## Crystals of four elements: formation energy and maximum zone-centre phonon frequency without LO shift

This page collects the calculated formation energy and maximum zone-centre phonon frequency without LO shift of 10 crystals of four elements, obtained with WC in SIESTA.

\begin{tabular}{lrrr}
\hline
crystal & structure & formation energy (eV/atom) & max. phonon at Γ, no LO shift (cm⁻¹) \\
\hline
CaGaCuP2 & I-4m2 & -0.5283 & 294 \\
Au2HgSiSe4 & I-42m & -0.0199 & 382 \\
KLiNb2O6 & R3 & -2.6546 & 905 \\
Sr2HfSnO6 & I4/m & -3.0575 & 793 \\
AlFeBi2O6 & R3 & -1.8257 & 679 \\
LiHgSnSb2 & P-4m2 & -0.1041 & 263 \\
ScCuNF & P3m1 & -1.5774 & 588 \\
Na2PIO8 & P3 & -0.8621 & 1000 \\
AlCuNF & P3m1 & -1.3851 & 783 \\
TaMnAlCo & F-43m & -0.3985 & 342 \\
\hline
\end{tabular}

Na2PIO8 has the highest maximum zone-centre phonon frequency without LO shift in the table, 1000 cm⁻¹, and LiHgSnSb2 the lowest maximum zone-centre phonon frequency without LO shift, 263 cm⁻¹. A higher formation energy tends to go with a lower maximum zone-centre phonon frequency without LO shift. Not all crystals follow this. Na2PIO8 has a higher formation energy than AlFeBi2O6 (−0.8621 eV/atom against −1.8257 eV/atom) but a higher maximum zone-centre phonon frequency without LO shift (1000 cm⁻¹ against 679 cm⁻¹). The maximum zone-centre phonon frequency without LO shift averages 844 cm⁻¹ among the 4 crystals that contain oxygen and 442 cm⁻¹ among the rest.